Here are 7 point defects in crystals that contain oxygen, each with its density of states near the Fermi level and distance to the site's neighbours. The numbers come from calculations with LDA, run in CP2K.

| crystal | crystal structure | defect | DOS within 0.4 eV of the Fermi level (states/eV per atom) | mean distance to neighbours (Å) |
|---|---|---|---|---|
| Ti2O | CdI2 type | S-doped, cell of 27 atoms | 0.482 | 2.23 |
| MgCu2O3 | Pmmn | 8.33% N | 0.336 | 2.04 |
| CdSn5O6 | Pmm2 | 8.33% N | 0.106 | 2.14 |
| PbO2 | Pnma | Sn-doped, cell of 24 atoms | 0.424 | 2.15 |
| SnO | – | 12.5% N, sheet | 0.246 | 2.17 |
| ZnCuO2 | P3m1 | 11.1% Ga | 0.636 | 1.86 |
| CuSn3O4 | P4mm | 8.33% Al | 0.127 | 1.82 |

In this table, the distance to the site's neighbours and the density of states near the Fermi level show no clear relation. The mean density of states near the Fermi level comes to 0.160 states/eV per atom for the 3 crystals that contain tin. It comes to 0.470 states/eV per atom for all the others.

The density of states near the Fermi level is highest for ZnCuO2 with 11.1% Ga (0.636 states/eV per atom) and lowest for CdSn5O6 with 8.33% N (0.106 states/eV per atom). By distance to the site's neighbours, CdSn5O6 with 8.33% N and Sn-doped PbO2 are close to twins, at 2.14 Å and 2.15 Å. By density of states near the Fermi level, they are clearly apart, at 0.106 states/eV per atom and 0.424 states/eV per atom.